Calculated mean nearest-neighbour distance and surface energy of films with (001) faces

Here we compare 11 films with (001) faces by their mean nearest-neighbour distance and surface energy. The values are not measured but calculated, with SevenNet-l3i5 in SevenNet.

| crystal | crystal structure | film | mean nearest-neighbour distance (Å) | surface energy (J/m²) |
|---|---|---|---|---|
| Co(001) | fcc | 15.6 Å | 2.437 | 2.05 |
| MgTa2O6(001) | P4_2/mnm | 18.4 Å | 1.953 | 1.93 |
| HfC(001) | rock salt | 9.2 Å | 2.252 | 1.91 |
| TiNiGe(001) | Pnma | 7.1 Å | 2.440 | 1.86 |
| AlCo(001) | P2_13 | 11.5 Å | 2.400 | 1.79 |
| TiAl2(001) | I4_1/amd | 18.1 Å | 2.738 | 1.46 |
| MoSi2(001) | I4/mmm | 3.9 Å | 2.554 | 1.25 |
| WMo2Si2Ge4(001) | C2/m | 18.7 Å | 2.627 | 1.23 |
| FeCoNi(001) | P2/m | 18.4 Å | 2.461 | 1.20 |
| GaCo2As(001) | P2_1 | 4.7 Å | 2.318 | 0.92 |
| NbAlO4(001) | C2/m | 6.2 Å | 1.884 | 0.66 |

No crystal in the table exceeds TiAl2(001) in mean nearest-neighbour distance, which reaches 2.738 Å there, and none falls below NbAlO4(001), at 1.884 Å. Ordering the crystals by mean nearest-neighbour distance does not bring any evident order to their surface energy. A similar mean nearest-neighbour distance does not mean a similar surface energy. For TiNiGe(001) the values are 2.440 Å and 1.86 J/m², for FeCoNi(001) they are 2.461 Å and 1.20 J/m².